This table records the minimum direct gaps calculated for 8 crystals of space group P2_1. GPAW was used with HSE06@PBE throughout. The geometries used here came from an earlier relaxation with PBEsol. The mean atomic mass was taken from the formula and was not calculated.

| crystal | mean atomic mass (u) | minimum direct gap (eV) |
|---|---|---|
| AlNO4 | 17.50 | 7.819 |
| SiO2 | 20.03 | 7.424 |
| ZnH4SeN2 | 22.05 | 3.623 |
| SnCO4 | 32.45 | 3.733 |
| Na5AlSe2S2 | 36.40 | 3.420 |
| Cd3S3O10 | 37.09 | 5.022 |
| AlGaInN3 | 42.26 | 2.863 |
| HfSnS4 | 70.91 | 1.558 |

- No crystal in the table had a minimum direct gap above that of AlNO4, which was 7.819 eV, or below that of HfSnS4, which was 1.558 eV.
- Crystals with a higher mean atomic mass mostly had a smaller minimum direct gap.
- Cd3S3O10 and ZnH4SeN2 went against this. With a mean atomic mass of 37.09 u, Cd3S3O10 exceeded ZnH4SeN2, at 22.05 u, yet the minimum direct gap of Cd3S3O10 was 5.022 eV and thus larger than the 3.623 eV of ZnH4SeN2.
- Averaged over the 4 crystals that contain oxygen, the minimum direct gap was 6.000 eV. For the rest it was 2.866 eV.

Not all of the crystals here are known to be makeable. Calculations of this kind did not decide this, and some exist only on paper.